# Crystals that contain lithium: mean nearest-neighbour distance and density

The table below gives the mean nearest-neighbour distance and density of 10 crystals that contain lithium, calculated with PBEsol in VASP.

```
crystal             mean nearest-neighbour distance (Å)  density (g/cm³)
LiAu2Pt (P2/m)                                    2.728           15.926
LiTiIr2 (Heusler)                                 2.582           13.755
Ba2LiPtAs2 (P-6m2)                                2.820            6.821
Li2BiAsO6 (R3)                                    1.926            5.945
LiNbFeBiO6 (Pm)                                   1.917            5.592
LiCuS2 (Pnnm)                                     2.295            3.530
NaLi3Br4 (Pm-3m)                                  2.785            3.493
Na2LiSb (Heusler)                                 3.150            3.013
Li6VPO8 (Pm)                                      1.749            2.593
Li4PCl (R-3m)                                     2.434            1.469
```

The density is highest for LiAu2Pt and lowest for Li4PCl, at 15.926 g/cm³ and 1.469 g/cm³. As far as this table shows, the mean nearest-neighbour distance gives no clear indication of the density.